# Maximum zone-centre phonon frequency without LO shift, effective electron mass, refractive index and volume per atom of crystals of space group Fd-3m

Calculations with PBEsol, performed in VASP 6.6.1, provide the maximum zone-centre phonon frequency without LO shift, effective electron mass, refractive index and volume per atom of the 6 crystals of space group Fd-3m gathered in the following table.

\begin{tabular}{lrrrr}
\hline
crystal & max. phonon at Γ, no LO shift (cm⁻¹) & electron mass (mₑ) & long-wavelength refractive index & volume per atom (Å³) \\
\hline
CsAlS2 & 509 & 0.329 & 1.98 & 32.32 \\
Lu2Ti2O7 & 787 & 0.940 & 2.47 & 11.09 \\
Yb2Ti2O7 & 791 & 0.986 & 2.45 & 11.18 \\
Sc2Ti2O7 & 817 & 1.077 & 2.57 & 10.60 \\
KAlO2 & 960 & 0.434 & 1.63 & 16.06 \\
GeO2 & 1084 & 0.328 & 1.54 & 20.84 \\
\hline
\end{tabular}

On the whole, the effective electron mass is smaller where the volume per atom is larger, although the trend is not strict. Not every pair follows this pattern. Although CsAlS2 has a larger volume per atom than GeO2, 32.32 Å³ versus 20.84 Å³, its effective electron mass of 0.329 mₑ is larger than that of GeO2, which is 0.328 mₑ. The largest volume per atom in the table belongs to CsAlS2 (32.32 Å³), and the smallest to Sc2Ti2O7 (10.60 Å³).